The table below gives the mean nearest-neighbour distance and density of 7 crystals of space group C2/m, which I calculated with MACE-MPA-0 in MACE 0.3.16. Note on the table: the mean atomic mass is taken from the formula and is not a calculated quantity.

| crystal | mean atomic mass (u) | mean nearest-neighbour distance (Å) | density (g/cm³) |
|---|---|---|---|
| ZrO2 | 41.1 | 2.031 | 4.43 |
| Y2ScCu3O6 | 42.5 | 1.942 | 4.72 |
| AlIn3N4 | 53.4 | 2.198 | 7.49 |
| NbAsP | 66.3 | 2.557 | 6.45 |
| Bi4TeSeO4 | 110.6 | 2.536 | 9.27 |
| ZnPb4Te5 | 153.2 | 3.054 | 7.68 |
| ZnPb5Te6 | 155.6 | 3.095 | 7.73 |

On the whole, the mean atomic mass rises with the mean nearest-neighbour distance, though not for every pair. ZrO2 and Y2ScCu3O6 go against this: ZrO2 has the larger mean nearest-neighbour distance of the two (2.031 Å against 1.942 Å), yet its mean atomic mass is lower (41.1 u against 42.5 u). I find the largest value of mean nearest-neighbour distance for ZnPb5Te6, 3.095 Å, and the smallest for Y2ScCu3O6, 1.942 Å.